## Outward shift of the neighbours and maximum gap near the Fermi level of point defects in crystals that contain oxygen

The table below lists the outward shift of the neighbours and maximum gap near the Fermi level of 8 point defects in crystals that contain oxygen, all calculated with PBEsol in the unnamed code.

| crystal | crystal structure | defect | mean outward shift of neighbours (Å) | max. gap near the Fermi level (eV) |
|---|---|---|---|---|
| Zn3CdO4 | P3m1 | Zn-on-Cd antisite, cell of 32 atoms | -0.17 | 0.3 |
| Cu2O | Pn-3m | Cu vacancy, cell of 23 atoms | -0.16 | 0.6 |
| Zn3AlInO6 | R3m | O vacancy (site 3 of 6), cell of 32 atoms | -0.14 | 0.6 |
| Ca2PtO4 | Pbam | Pt-on-Ca antisite, cell of 28 atoms | 0.00 | 0.8 |
| TiSiN2O | Cc | Si vacancy, cell of 29 atoms | 0.31 | 1.3 |
| ZnSe2O5 | Pbcn | O vacancy (site 2 of 3), cell of 31 atoms | -0.12 | 1.6 |
| LaTaO4 | C2/c | La vacancy, cell of 23 atoms | 0.16 | 3.1 |
| ZrO2 | Pca2_1 | Zr vacancy, cell of 23 atoms | 0.26 | 3.3 |

If you plot the maximum gap near the Fermi level against the outward shift of the neighbours, most points follow a rising trend, so a larger outward shift of the neighbours usually means a larger maximum gap near the Fermi level. Not every pair follows the trend. Compare the Si vacancy in TiSiN2O and the La vacancy in LaTaO4: the outward shift of the neighbours is 0.31 Å for the Si vacancy in TiSiN2O and 0.16 Å for the La vacancy in LaTaO4, while the maximum gap near the Fermi level is 1.3 eV and 3.1 eV, so here the maximum gap near the Fermi level is smaller for the crystal whose outward shift of the neighbours is larger. Grouping the crystals gives the following means for the maximum gap near the Fermi level: 0.8 eV for the 3 that contain zinc, and 1.8 eV for the remainder.